The table below gathers 7 point defects in crystals that contain titanium and gives their distance to the site's neighbours, maximum gap near the Fermi level, maximum atomic spin moment and change in volume per atom, all calculated with PBEsol in VASP 6.6.1.

```
crystal    crystal structure                                                            defect  mean distance to neighbours (Å)  max. gap near the Fermi level (eV)  max. spin moment of an atom (μB)  change in volume (%)
SrTiO3                P4/mmm  N-doped, +1% biaxial strain in the (001) plane, cell of 30 atoms                             1.95                               1.111                             0.423                   0.6
BaSrTi2O6               P4mm                                         N-doped, cell of 30 atoms                             1.98                               0.968                             0.428                   0.6
CdTiO3                   R-3                                                           8.33% N                             1.98                               2.026                             0.467                   0.8
BaTiO3                  Pmm2                  8.33% C, +1.5% biaxial strain in the (100) plane                             2.09                               0.658                             0.690                   2.2
Zr2TiGeO8                 Cm                                                           6.25% N                             2.11                               2.229                             0.481                   1.7
Zr2HfTiO8              P-42m                                        La-doped, cell of 24 atoms                             2.45                               3.262                             0.108                   7.0
TiO2                  P6_222                                                          16.7% Br                             2.51                               3.326                             0.364                  14.1
```

Of all the crystals listed, TiO2 with 16.7% Br has the largest distance to the site's neighbours, namely 2.51 Å, and N-doped SrTiO3 the smallest, namely 1.95 Å. Broadly speaking, a larger distance to the site's neighbours goes hand in hand with a larger change in volume per atom in this table. The comparison between Zr2TiGeO8 with 6.25% N and BaTiO3 with 8.33% C breaks the pattern. The distance to the site's neighbours is 2.11 Å for Zr2TiGeO8 with 6.25% N and 2.09 Å for BaTiO3 with 8.33% C, but the change in volume per atom of Zr2TiGeO8 with 6.25% N, 1.7 %, is smaller than the 2.2 % found for BaTiO3 with 8.33% C.